### Change in volume per atom, maximum gap near the Fermi level and distance to the site's neighbours across a set of point defects in crystals that contain aluminium

The following table summarises calculated change in volume per atom, maximum gap near the Fermi level and distance to the site's neighbours for 20 point defects in crystals that contain aluminium, obtained with PBE in VASP.

| crystal | crystal structure | defect | change in volume (%) | max. gap near the Fermi level (eV) | mean distance to neighbours (Å) |
|---|---|---|---|---|---|
| Al2B3N5 | Cm | 6.67% C | 0.63 | 2.20 | 1.55 |
| BaAlSiH | P3m1 | Sn-doped, +0.5% biaxial strain in the (0001) plane, cell of 36 atoms | 0.80 | 0.57 | 1.94 |
| AlBN2 | P3m1 | Mg-doped, cell of 36 atoms | 1.11 | 4.13 | 1.94 |
| ScAlO3 | R3c | 12.5% Co | 0.00 | 1.93 | 1.96 |
| YAlGa4N6 | P3m1 | 5.56% C | 0.63 | 1.40 | 2.00 |
| AlGaO3 | C2/m | 5.56% N | 0.89 | 2.25 | 2.01 |
| AlN | rock salt | 6.25% C | 1.09 | 3.98 | 2.04 |
| AlGa3O6 | R3 | 16.7% N | 2.32 | 1.44 | 2.06 |
| GaAlN2 | R-3m | 12.5% C | 1.85 | 1.38 | 2.10 |
| Al2GaInN4 | I-4 | Sn-doped, cell of 32 atoms | 3.44 | 1.50 | 2.11 |
| ScAlN2 | P4/mmm | Ga-doped, +2% biaxial strain in the (001) plane, cell of 32 atoms | −1.04 | 1.13 | 2.15 |
| Al2InN3 | Cmc2_1 | Sn-doped, cell of 24 atoms | 0.90 | 1.37 | 2.15 |
| Sc3Al2N5 | R-3m | Cd-doped, cell of 40 atoms | 2.60 | 0.45 | 2.28 |
| AlGa3InAs5 | Imm2 | 10% Si | −0.44 | 0.25 | 2.43 |
| Al3AsP2 | Cm | 25% S | −0.74 | 1.35 | 2.44 |
| Al4Sb2AsP | R3m | Si-doped, cell of 32 atoms | 0.42 | 0.68 | 2.46 |
| ScAl2GaS6 | R3 | Zn-doped, cell of 30 atoms | 0.59 | 1.54 | 2.53 |
| AlIn2AsP2 | P3m1 | Ge-doped, cell of 24 atoms | 1.01 | 0.45 | 2.54 |
| Al2AsP | P-4m2 | Sn-doped, cell of 32 atoms | 1.77 | 0.66 | 2.61 |
| AlSb | Cmc2_1 | Si-doped, +1.2% biaxial strain in the (11-20) plane, cell of 32 atoms | −0.12 | 0.56 | 2.71 |

Here the maximum gap near the Fermi level varies without any evident dependence on the change in volume per atom. At 3.44 %, the change in volume per atom of Sn-doped Al2GaInN4 is largest among these crystals, and at −1.04 %, that of Ga-doped ScAlN2 is smallest.